# Calculated band gap and effective hole mass of crystals that contain calcium

The table below lists the band gap and effective hole mass of 7 crystals that contain calcium, as calculated with GLLB-SC in GPAW. It should be mentioned that the crystal structures had been relaxed with r2SCAN before these values were calculated. It should be kept in mind that the mean atomic mass follows from the formula alone and is not a computed result.

```
crystal	band gap (eV)	mean atomic mass (u)	hole mass (mₑ)
CaMgTe4 (P2_1/c)	2.450	96	0.60
SrCaTe2 (P4/mmm)	3.346	96	0.41
SrCaHf2O6 (I-42m)	7.315	58	1.19
BaCaMg4P4 (P2/m)	2.587	40	0.43
SrCa2N2 (P-3m1)	3.626	39	1.89
CaCl2 (rutile)	9.575	37	2.47
CaO2 (I4/mmm)	5.373	24	2.66
```

On the whole, crystals with a higher mean atomic mass have a smaller effective hole mass. Consider, as a counterexample, CaMgTe4 and BaCaMg4P4. The mean atomic mass is 96 u for CaMgTe4 and 40 u for BaCaMg4P4, whereas the effective hole mass is 0.60 mₑ and 0.43 mₑ, so the effective hole mass of CaMgTe4 is larger despite its higher mean atomic mass.